**Density and mean nearest-neighbour distance across crystals that contain arsenic**

The table below lists the density and mean nearest-neighbour distance of 6 crystals that contain arsenic, calculated with PET-OMat-S+D3(BJ) in UPET. The column for the mean atomic mass requires no calculation, as it is given by the formula of each crystal.

```json
[
  {"crystal": "Ca2As2O7", "structure": "C2/m", "mean atomic mass (u)": 31.09, "density (g/cm³)": 3.522, "mean nearest-neighbour distance (Å)": 1.82},
  {"crystal": "Al5Ga3As8", "structure": "Cm", "mean atomic mass (u)": 58.97, "density (g/cm³)": 4.288, "mean nearest-neighbour distance (Å)": 2.45},
  {"crystal": "Mg2Ge2Sb3As", "structure": "C2", "mean atomic mass (u)": 79.26, "density (g/cm³)": 4.490, "mean nearest-neighbour distance (Å)": 2.57},
  {"crystal": "Ga3Sb2As", "structure": "I-4m2", "mean atomic mass (u)": 87.94, "density (g/cm³)": 5.451, "mean nearest-neighbour distance (Å)": 2.57},
  {"crystal": "GaIn2Sb2As", "structure": "P3m1", "mean atomic mass (u)": 102.97, "density (g/cm³)": 5.549, "mean nearest-neighbour distance (Å)": 2.66},
  {"crystal": "Sb3AsTe3Se3", "structure": "Cm", "mean atomic mass (u)": 105.99, "density (g/cm³)": 6.183, "mean nearest-neighbour distance (Å)": 2.70}
]
```

The density ranges from 3.522 g/cm³ for Ca2As2O7 up to 6.183 g/cm³ for Sb3AsTe3Se3. If we sort the crystals by mean atomic mass, they stand in exactly the same order as when sorted by density, without a single exception.